### Band gaps for a set of crystals of space group P-4m2

The table below lists the band gaps of 15 crystals of space group P-4m2, calculated with LDA in Quantum ESPRESSO. The crystal structures had been relaxed with PBE before these calculations. The mean atomic mass is included for comparison. It follows from the formula and was not calculated.

\begin{tabular}{lrr}
\hline
crystal & mean atomic mass (u) & band gap (eV) \\
\hline
AlInAs2 & 73 & 0.27 \\
B2SbAs & 55 & 0.81 \\
RbScCuN2 & 44 & 0.00 \\
Cd2SeS & 84 & 0.40 \\
Hg2SeS & 128 & 0.00 \\
B2PN & 17 & 0.48 \\
Ba2Hf2N3Cl3 & 78 & 0.21 \\
GaInSb2 & 107 & 0.00 \\
Si2GeC & 35 & 0.00 \\
Ga2PN & 46 & 0.00 \\
ZrHf2SiO8 & 50 & 1.67 \\
Ba2Hf2N3F3 & 73 & 2.11 \\
Hf3GeO8 & 61 & 0.98 \\
In2PN & 69 & 0.00 \\
Si3C & 24 & 0.00 \\
\hline
\end{tabular}

For the crystals listed, the band gap and the mean atomic mass appear to be unrelated in any clear way. Averaged over the 4 crystals that contain hafnium, the band gap is 1.24 eV, compared with 0.18 eV for the rest.

Band gaps calculated with LDA are usually smaller than measured ones.